**Calculated shear modulus, Poisson's ratio and lattice parameter b for crystals of space group P2/m that contain sulfur**

We calculated the shear modulus, Poisson's ratio and lattice parameter b of 11 crystals of space group P2/m that contain sulfur with PET-OMat-S+D3(BJ), using UPET. The results are collected in the table. Whether all of these crystals can actually be made was not shown by the calculations, and some exist only on paper.

| crystal | shear modulus (GPa) | Poisson's ratio | b (Å) |
|---|---|---|---|
| FeSeS | 111.7 | 0.2001 | 3.463 |
| Ca2Mg4Se3S3 | 46.0 | 0.2181 | 3.852 |
| PtSnS4 | 31.3 | 0.2312 | 3.634 |
| ZrHf2TiS8 | 29.5 | 0.2334 | 3.564 |
| ZrSn3S8 | 22.6 | 0.2545 | 3.659 |
| HfPtS4 | 25.7 | 0.2555 | 3.592 |
| HfSnSe2S2 | 22.0 | 0.2556 | 3.696 |
| ZrSnS4 | 22.8 | 0.2601 | 3.638 |
| GeSnS4 | 22.0 | 0.2617 | 3.547 |
| BiSbSe2S | 18.7 | 0.2812 | 4.034 |
| Sb4Se3S3 | 17.6 | 0.2885 | 3.959 |

The Poisson's ratio ranged from 0.2001 for FeSeS to 0.2885 for Sb4Se3S3. As a tendency, a higher shear modulus went with a lower Poisson's ratio in this table. An exception to this was found in HfPtS4 compared with ZrSn3S8: 25.7 GPa against 22.6 GPa for the shear modulus, which is higher for HfPtS4, but 0.2555 against 0.2545 for the Poisson's ratio, which is higher for HfPtS4.